# Net spin moments per atom of crystals that contain mercury

7 crystals that contain mercury listed. Their net spin moments per atom were calculated with PBE+U, run in VASP. Mean atomic mass is not a calculated result. It follows from the formula.

```
crystal             net moment per atom (μB)  mean atomic mass (u)
RbGdHgSe3 (Cmcm)                       1.167                   113
Gd3Hg4Ge (I4/mcm)                      2.798                   168
Eu4Au9Hg13 (P-6m2)                     1.088                   192
LiFeHgF6 (P-31c)                       0.000                    42
ZnCrHgO4 (P4_322)                      0.286                    55
NaNiHg2F7 (Imma)                       0.000                    56
MnHgF5 (P2_1/c)                        0.571                    50
```

Sorting by mean atomic mass roughly sorts by net spin moment per atom too. A higher mean atomic mass mostly goes with a larger net spin moment per atom. Not all pairs follow. For NaNiHg2F7, mean atomic mass is 56 u and net spin moment per atom is 0.000 μB. For MnHgF5, mean atomic mass is 50 u and net spin moment per atom is 0.571 μB. So the higher mean atomic mass comes with the smaller net spin moment per atom here. 3 crystals contain fluorine. Their mean net spin moment per atom is 0.190 μB. The others average 1.335 μB.